### Maximum atomic spin moment and density of states near the Fermi level of point defects in crystals that contain manganese

The table lists maximum atomic spin moment and density of states near the Fermi level for 9 point defects in crystals that contain manganese. All values were calculated with PBE in SIESTA. Before these calculations, the structures had been relaxed with PBEsol.

```
crystal   crystal structure                                                       defect  max. spin moment of an atom (μB)  DOS within 0.4 eV of the Fermi level (states/eV per atom)
Mn2AlB2                Cmmm                                                       20% Pb                              0.50                                                        0.6
MnGa4                 Im-3m                          Ga-on-Mn antisite, cell of 30 atoms                              1.08                                                        0.4
MnSi                  P2_13                                                       25% Zn                              1.49                                                        0.7
MnAlGe               P4/nmm                                                       25% Mg                              2.24                                                        0.5
MnB2                 P6/mmm                             H interstitial, cell of 25 atoms                              2.32                                                        0.3
MnS2                  Fd-3m                                                       25% Cr                              2.89                                                        0.4
MnFe2Ni5               Cmmm                                                       25% Al                              2.93                                                        0.9
KMnAs                P4/nmm                          As-on-Mn antisite, cell of 24 atoms                              3.88                                                        0.2
Mn2ZnTe3              P-3m1  Mn-on-Te antisite (next to 3 Mn and 3 Zn), cell of 24 atoms                              3.98                                                        0.6
```

No clear pattern links the density of states near the Fermi level to the maximum atomic spin moment in this set. Of all entries, MnFe2Ni5 with 25% Al has the highest density of states near the Fermi level (0.9 states/eV per atom). The As-on-Mn antisite in KMnAs has the lowest (0.2 states/eV per atom).